Table of work function and density of states near the Fermi level for films that contain selenium

Work function and density of states near the Fermi level of 9 films that contain selenium, from r2SCAN calculations in the unnamed code. The structures used had been relaxed with PBE.

```
crystal        crystal structure                    film  work function (eV)  DOS within 0.2 eV of the Fermi level (states/eV per atom)
PtTeSe(11-20)               P3m1                   9.8 Å               5.099                                                       0.33
Cu2GeSe3(100)               Imm2                   6.1 Å               5.298                                                       0.37
Nb2Se3(010)               P2_1/m                   6.9 Å               4.959                                                       0.39
V2SeO3(100)                    –  9 Å, Se at the surface               5.480                                                       0.30
Ti2SeS(100)                 Imm2                   8.4 Å               3.772                                                       0.64
Cu3Se2(100)              P-42_1m                   6.4 Å               5.537                                                       0.77
TiSe(001)                      –  9 Å, Se at the surface               3.949                                                       1.01
PdSe2(111)                  Pa-3                  11.0 Å               5.607                                                       0.68
Cu3SbSe4(100)              I-42m                   8.6 Å               5.177                                                       0.67
```

Work function ranges from 3.772 eV for Ti2SeS(100) to 5.607 eV for PdSe2(111). No clear link between density of states near the Fermi level and work function appears here.